Each of the 16 crystals that contain hafnium in the table was calculated with WC in SIESTA 5.4.2, and the columns give the resulting volume per atom and band gap.

```
crystal	structure	volume per atom (Å³)	band gap (eV)
HfTiB4	P6/mmm	9.126	0.0
Hf4Sn2CN	P-3m1	16.772	0.0
HfTaVN3	P3m1	10.235	0.0
ZrHfCo4SiGe3	Amm2	14.043	0.0
KYHf2S6	Amm2	24.117	0.5
Zr2HfTiSO7	C2	14.663	1.8
Ba2HfTiO6	Amm2	13.674	2.7
ZrHf4TiN6	C2/m	11.255	0.0
Hf2TiGeO8	Pmmm	11.220	1.6
HfPt2	I4/mmm	16.929	0.0
Zr2HfTiO8	P-42m	10.765	3.4
ZrHf2TiN4	I-4m2	11.146	0.0
HfAl3	I4/mmm	16.818	0.0
SrHfO2F2	R3m	13.074	4.6
HfSi2SnO8	I-4m2	10.841	2.5
HfTi3N4	Pm-3m	9.994	0.0
```

The largest volume per atom in the table belongs to KYHf2S6 (24.117 Å³), the smallest to HfTiB4 (9.126 Å³). The data give no sign of a clear connection between volume per atom and band gap.